## Calculated Fermi velocity and volume per atom for crystals that contain nickel

The Fermi velocity and volume per atom tabulated here were calculated for 11 crystals that contain nickel. The calculations used SCAN and were run in VASP. The mean atomic mass is not a calculated result but follows directly from the chemical formula.

```
crystal    structure  mean Fermi velocity (×10⁵ m/s)  volume per atom (Å³)  mean atomic mass (u)
AlGaNi2      Heusler                            7.34                11.617                    54
NiCuRu          Imm2                            2.22                11.684                    74
CoNiSi2       P4/mmm                            4.19                10.448                    43
LiNi2Sn      Heusler                            5.30                12.909                    61
TaNiGe2       I4/mmm                            3.03                14.494                    96
NiN      zinc blende                            5.12                 9.804                    36
MgNi2Sn      Heusler                            6.56                14.008                    65
Ni2SiGe      Heusler                            6.72                11.599                    55
ScNi       CsCl type                            6.12                15.466                    52
Al2NiRh      Heusler                            5.06                12.373                    54
Ni3Si     Cu3Au type                            1.58                10.259                    51
```

The volume per atom and the Fermi velocity do not appear to be related in any consistent way here. The Fermi velocities of AlGaNi2 and NiCuRu, at 7.34 ×10⁵ m/s and 2.22 ×10⁵ m/s, are well apart, even though their volumes per atom are nearly equal at 11.617 Å³ and 11.684 Å³.